Calculated minimum optical phonon frequency, volume per atom and density for crystals of space group Cmm2

The table below lists 12 crystals of space group Cmm2 with their minimum optical phonon frequency, volume per atom and density. All of these values come from SevenNet-l3i5 calculations run in SevenNet 0.13.0.

```
crystal     min. optical phonon at Γ (cm⁻¹)  volume per atom (Å³)  density (g/cm³)
MnFe2PdB2                            −119.9                  10.0            8.136
MnFe2PtB2                            −112.4                   9.9           10.690
HfCo5NiGe6                            −58.8                  13.3            9.311
Ba2SrZr3O9                            −42.7                  15.2            5.673
BaZrAg2Te4                            −38.6                  35.9            5.525
WMoO6                                 −26.1                  14.6            5.354
SrZrAg2Te4                             32.6                  33.4            5.630
MnFe2NiB2                              56.9                   9.1            7.513
Ba3Ti2SnO9                             76.1                  13.8            6.160
MnFe2Co8Ni                            100.3                  11.3            8.513
Hf2SiGeO8                             108.7                  10.7            7.557
W2SiGeO8                              129.3                  10.6            7.806
```

Of all the crystals here, BaZrAg2Te4 has the largest volume per atom, at 35.9 Å³, and MnFe2NiB2 has the smallest, at 9.1 Å³. In general, a higher density comes with a smaller volume per atom in this table, with some exceptions. Not every pair fits. For HfCo5NiGe6 the density is 9.311 g/cm³ and for MnFe2NiB2 it is 7.513 g/cm³, so HfCo5NiGe6 is ahead there. Its volume per atom, however, is larger: 13.3 Å³ for HfCo5NiGe6, 9.1 Å³ for MnFe2NiB2. Compare the mean atomic masses: 74.43 u for HfCo5NiGe6 and 41.16 u for MnFe2NiB2. The heavier atoms of HfCo5NiGe6 more than make up for its larger volume per atom, and because density is mean atomic mass over volume per atom, that explains why HfCo5NiGe6 is denser. Here is a series that isn't monotonic: MnFe2NiB2 9.1 Å³, MnFe2PdB2 10.0 Å³, MnFe2PtB2 9.9 Å³. One element moves down its group, and the volume per atom changes direction along the way. For Ba2SrZr3O9 and SrZrAg2Te4 the density is almost equal, 5.673 g/cm³ versus 5.630 g/cm³. The volume per atom is not: 15.2 Å³ versus 33.4 Å³.

One thing to watch for in this table: a negative frequency is how the code reports an imaginary one. If you see it, the structure isn't stable in this form.